For 13 point defects in crystals that contain silicon we calculated the change in volume per atom, density of states near the Fermi level and distance to the site's neighbours with r2SCAN in the unnamed code, and the results are gathered in the table below.

\begin{tabular}{lrrrrr}
\hline
crystal & crystal structure & defect & change in volume (\%) & DOS within 0.4 eV of the Fermi level (states/eV per atom) & mean distance to neighbours (Å) \\
\hline
Si4GeC3 & Pm & Ga-doped, cell of 32 atoms & 0.65 & 0.051 & 2.121 \\
CoNi3Si4 & Pm & Ge-doped, cell of 32 atoms & 0.72 & 0.272 & 2.443 \\
Mo3Si5Ge & Fmm2 & Al-doped, cell of 27 atoms & 0.56 & 0.204 & 2.656 \\
TaSi2 & Fddd & 12.5\% Zr & 1.37 & 0.262 & 2.897 \\
ZnSiAs2 & R3m & 14.3\% Ga & 0.46 & 0.146 & 2.434 \\
Ni7PdSi4Ge4 & Pm & 25\% Pb & 5.10 & 0.320 & 2.684 \\
Zr2SiGe & Pmn2\_1 & 25\% Ga & 0.91 & 0.327 & 2.786 \\
LiRh2Si2 & P4/mbm & Ge-doped, cell of 30 atoms & 0.74 & 0.239 & 2.625 \\
Pt8Si5Ge3 & Cm & 6.67\% As & 0.76 & 0.253 & 2.696 \\
MoSiC2 & P3m1 & 25\% Nb & 1.40 & 0.287 & 2.111 \\
Ta2Si & I4/mcm & Hf-doped, cell of 24 atoms & 0.80 & 0.535 & 3.034 \\
Fe11Si5 & Pm-3m & 5\% Sb & 1.42 & 0.782 & 2.520 \\
NiSi & P2\_13 & 25\% Sn & 12.45 & 0.396 & 2.574 \\
\hline
\end{tabular}

There is a general tendency for the density of states near the Fermi level to be higher in crystals whose change in volume per atom is larger, with some exceptions. One exception to this is Ni7PdSi4Ge4 with 25% Pb, which has a larger change in volume per atom than Hf-doped Ta2Si (5.10 % against 0.80 %), yet its density of states near the Fermi level of 0.320 states/eV per atom is lower than the 0.535 states/eV per atom of Hf-doped Ta2Si. A further exception is found in Pt8Si5Ge3 with 6.67% As and Ge-doped CoNi3Si4, where Pt8Si5Ge3 with 6.67% As has the larger change in volume per atom of the two (0.76 % versus 0.72 %) while its density of states near the Fermi level (0.253 states/eV per atom) is lower than that of Ge-doped CoNi3Si4 (0.272 states/eV per atom). The density of states near the Fermi level ranges from 0.051 states/eV per atom for Ga-doped Si4GeC3 up to 0.782 states/eV per atom for Fe11Si5 with 5% Sb.